Below you'll find the volume per atom and net spin moment per atom of 12 crystals that contain manganese. Everything was calculated in GPAW at the PBE level. Just to be clear, the mean atomic mass comes from the formula, not from the calculations.

```
crystal	mean atomic mass (u)	volume per atom (Å³)	net moment per atom (μB)
MnFeB8 (C2/m)	20	7.348	0.05
MnZnCo2F8 (Pm)	33	12.492	0.92
MnAlFe2 (Heusler)	48	11.488	0.50
Mn3GaN (Pm-3m)	50	10.841	0.60
Mn5Ge3 (P6_3/mcm)	62	13.716	1.65
NbMnFe4 (P-6m2)	62	12.803	1.66
Mn2PI (Cm)	67	21.607	0.00
MnNi2Sb (Heusler)	74	13.891	0.99
LaMn2Ge2 (I4/mmm)	79	18.303	0.81
Mn2ZnPt (P4mm)	93	14.139	1.64
MnCdTe2 (P3m1)	106	33.829	1.25
Mn2BiI (P-6m2)	111	26.668	0.00
```

Of all the crystals listed, MnCdTe2 comes out with the largest volume per atom, 33.829 Å³, while MnFeB8 has the smallest, 7.348 Å³. In most cases, a crystal with a larger volume per atom also has a higher mean atomic mass. MnZnCo2F8 and Mn3GaN don't follow the trend. The volume per atom of MnZnCo2F8 is 12.492 Å³, that of Mn3GaN 10.841 Å³, yet MnZnCo2F8 has the lower mean atomic mass: 33 u against 50 u. Of the crystals listed, 3 contain iron. Their volume per atom averages 10.546 Å³, against 18.387 Å³ for the remaining ones. PBE usually gives volumes slightly larger than measured, so its densities come out slightly too low.